The formation energy, minimum optical phonon frequency and entropy at 298 K of crystals of three elements

The formation energy, minimum optical phonon frequency and entropy at 298 K of 14 crystals of three elements were calculated with PET-OMAD-S by means of UPET 0.3.1. The values are reported in the table below.

| crystal | structure | formation energy (eV/atom) | min. optical phonon at Γ (cm⁻¹) | entropy at 298 K (J/(K·mol of atoms)) |
|---|---|---|---|---|
| TiTaN2 | P-3m1 | −1.4287 | 179.04 | 18.70 |
| CaPbTe2 | P4/mmm | −1.0062 | 28.08 | 48.45 |
| TiIrSb | half-Heusler | −0.7826 | 181.05 | 33.40 |
| LiAl2Pd | Heusler | −0.6399 | 192.19 | 25.02 |
| Ti2PtW | P4/mmm | −0.5130 | 120.31 | 33.12 |
| NbWSi4 | P4/mmm | −0.5085 | 141.81 | 22.62 |
| TiVC2 | P-6m2 | −0.4862 | 292.34 | 13.13 |
| Cd2HgS3 | P3m1 | −0.4835 | 26.71 | 39.39 |
| GaAlAs2 | P3m1 | −0.3650 | 56.34 | 31.33 |
| Sn3Te2S | P-3m1 | −0.3371 | 27.07 | 48.36 |
| Al2AsP | R-3m | −0.3019 | 117.78 | 30.09 |
| AgBiS2 | R-3m | −0.2709 | 68.69 | 42.66 |
| Li2AlAg | F-43m | −0.2431 | 180.10 | 27.15 |
| TiInCu2 | Heusler | −0.1515 | 135.47 | 35.80 |

At one end of the range lies TiVC2, with a minimum optical phonon frequency of 292.34 cm⁻¹, and at the other end lies Cd2HgS3, with a minimum optical phonon frequency of 26.71 cm⁻¹. In general, a higher minimum optical phonon frequency is accompanied by a lower entropy at 298 K, although the relation is not strict. The tendency does not hold for TiIrSb and NbWSi4. Here TiIrSb has the higher minimum optical phonon frequency (181.05 cm⁻¹, against 141.81 cm⁻¹ for NbWSi4), but its entropy at 298 K, 33.40 J/(K·mol of atoms), is higher than the 22.62 J/(K·mol of atoms) found for NbWSi4. Of the crystals listed, 3 contain sulfur. Their mean minimum optical phonon frequency is 40.82 cm⁻¹, against 147.68 cm⁻¹ for the others. For TiTaN2 and TiIrSb the minimum optical phonon frequency is practically the same, 179.04 cm⁻¹ against 181.05 cm⁻¹. The entropy at 298 K, however, is 18.70 J/(K·mol of atoms) in the one case and 33.40 J/(K·mol of atoms) in the other.